**Densities of states near the Fermi level for crystals that contain nitrogen**

I computed densities of states near the Fermi level for 11 crystals that contain nitrogen with PBE, using CP2K 2026.2. The results are in the table. The geometries come from an earlier r2SCAN relaxation. The mean atomic mass column comes straight from the formula.

| crystal | structure | DOS within 0.2 eV of the Fermi level (states/eV per atom) | mean atomic mass (u) |
|---|---|---|---|
| ZrNb2CN2 | P3m1 | 0.4 | 52.8 |
| Zr3CN | R-3 | 0.7 | 59.9 |
| Zr6CN3 | R3 | 0.6 | 60.1 |
| TaNbW2C2N2 | Pmm2 | 0.1 | 86.7 |
| Zr2HfNb2N5 | R3m | 0.3 | 61.7 |
| TiMoN | I-4m2 | 0.5 | 52.6 |
| NbN | wurtzite | 0.3 | 53.5 |
| ZrHf2CN2 | P-3m1 | 0.3 | 81.4 |
| HfTi2RuN4 | P4mm | 0.5 | 53.9 |
| HfTi2MoN4 | P4mm | 0.5 | 53.3 |
| NbV2CN2 | Pm | 0.2 | 39.1 |

There is no obvious link between the mean atomic mass and the density of states near the Fermi level in these data.